Calculated Fermi velocity and density of states near the Fermi level of crystals of two elements

I used CP2K 2026.2 with rev-vdW-DF2 to calculate the Fermi velocity and density of states near the Fermi level for 8 crystals of two elements. The table gives the values I obtained. For the geometry of each crystal I used structures relaxed earlier with PBEsol. I did not calculate the mean atomic mass, since it can be worked out from the chemical formula alone.

| crystal | structure | mean Fermi velocity (×10⁵ m/s) | mean atomic mass (u) | DOS within 0.2 eV of the Fermi level (states/eV per atom) |
|---|---|---|---|---|
| TiNb | R-3m | 4.11 | 70 | 1.595 |
| IrRu | R-3m | 7.19 | 147 | 0.893 |
| WMo2 | Fmmm | 7.37 | 125 | 0.587 |
| LuPd3 | Cu3Au type | 4.18 | 124 | 0.561 |
| TiAl3 | I4/mmm | 4.60 | 32 | 0.443 |
| TaW2 | Fmmm | 7.79 | 183 | 0.443 |
| ZnAl | Cmmm | 13.53 | 46 | 0.365 |
| Al3Cu | Cu3Au type | 12.94 | 36 | 0.344 |

The density of states near the Fermi level and the Fermi velocity mostly move in opposite directions: when the density of states near the Fermi level is higher, the Fermi velocity is usually lower. I noticed at least one case that does not fit. With 0.893 states/eV per atom, the density of states near the Fermi level of IrRu is higher than the 0.561 states/eV per atom of LuPd3, but the Fermi velocity of IrRu is higher, at 7.19 ×10⁵ m/s against 4.18 ×10⁵ m/s.